For 8 point defects in crystals that contain sodium, I calculated the maximum gap near the Fermi level, change in volume per atom and distance to the site's neighbours with PBE, using the unnamed code. The values are collected below.

| crystal | crystal structure | defect | max. gap near the Fermi level (eV) | change in volume (%) | mean distance to neighbours (Å) |
|---|---|---|---|---|---|
| Na2AgBi3S6 | C2/m | Zn-doped, cell of 24 atoms | 1.093 | -3.36 | 2.654 |
| NaLiNbSbO6 | R3 | Mo-doped, cell of 40 atoms | 2.148 | 0.25 | 1.981 |
| Na3ScCl6 | P2_1/c | Zr-doped, cell of 40 atoms | 3.889 | 0.72 | 2.559 |
| Na2TaNbO6 | R3 | N-doped, cell of 30 atoms | 1.613 | 0.80 | 2.027 |
| NaLaO2 | I4_1/amd | Mg-doped, cell of 32 atoms | 2.329 | 1.04 | 2.081 |
| NaLaSeO | R3m | Cl-doped, cell of 52 atoms | 1.962 | 1.21 | 2.951 |
| NaSnP | Cmc2_1 | Si-doped, +1% biaxial strain in the (10-10) plane, cell of 24 atoms | 0.354 | 1.40 | 2.834 |
| NaBiS2 | R-3m | Cl-doped, cell of 28 atoms | 1.406 | 2.06 | 3.029 |

Zn-doped Na2AgBi3S6 shows the smallest change in volume per atom (-3.36 %), and Cl-doped NaBiS2 the largest (2.06 %). On the whole, the distance to the site's neighbours follows the change in volume per atom: where the change in volume per atom is larger, the distance to the site's neighbours is usually larger too. An exception is N-doped Na2TaNbO6: its change in volume per atom (0.80 %) is larger than that of Zn-doped Na2AgBi3S6 (-3.36 %), yet its distance to the site's neighbours (2.027 Å) is smaller than that of Zn-doped Na2AgBi3S6 (2.654 Å).